**Calculated volume per atom and formation energy of crystals that contain tantalum**

For 18 crystals that contain tantalum, the table shows volume per atom and formation energy. These are results of PBE+D3(BJ) calculations run in GPAW 26.7.0. The column of mean atomic mass needs no calculation, only the formula.

| crystal | structure | volume per atom (Å³) | mean atomic mass (u) | formation energy (eV/atom) |
|---|---|---|---|---|
| Ta3MoSeS7 | P3m1 | 18.763 | 79 | -1.10 |
| Ta2SeS3 | P3m1 | 19.110 | 90 | -1.07 |
| TaNbPdS6 | Cm | 18.555 | 64 | -0.96 |
| TaW2MoS8 | P3m1 | 17.689 | 75 | -1.02 |
| TaWMo2Se8 | Pmm2 | 20.031 | 99 | -0.68 |
| TaSn4SeS9 | P3m1 | 21.899 | 68 | -0.62 |
| TaSnS4 | P2/m | 21.268 | 71 | -0.81 |
| TaMo2SnSe3S5 | P3m1 | 19.672 | 74 | -0.68 |
| HfTaSe4 | C2/m | 22.426 | 113 | -1.04 |
| TaNbS4 | P2/m | 18.328 | 67 | -1.17 |
| Ti3TaTe8 | P-3m1 | 25.006 | 112 | -0.61 |
| TaMoAs2I2 | Cm | 22.478 | 113 | -0.18 |
| Ta2NbMoS8 | P-6m2 | 18.489 | 67 | -1.13 |
| Ta4Se7S | P3m1 | 20.758 | 109 | -0.86 |
| TaSn2Te3Se3 | P3m1 | 26.105 | 115 | -0.28 |
| TaWSe4 | C2/m | 20.489 | 113 | -0.68 |
| Hf3Ta2Te2Se8 | P3m1 | 23.627 | 119 | -0.98 |
| TiTaSe2S2 | P3m1 | 19.979 | 75 | -1.07 |

A higher mean atomic mass tends to go with a larger volume per atom, though not in every case. Ta2SeS3 goes against this. Its mean atomic mass is higher than that of TaSn4SeS9 (90 u against 68 u), yet its volume per atom is smaller (19.110 Å³ against 21.899 Å³). TaSn2Te3Se3 (115 u) and TaWSe4 (113 u) are close in mean atomic mass, yet their volume per atom values, 26.105 Å³ and 20.489 Å³, differ clearly.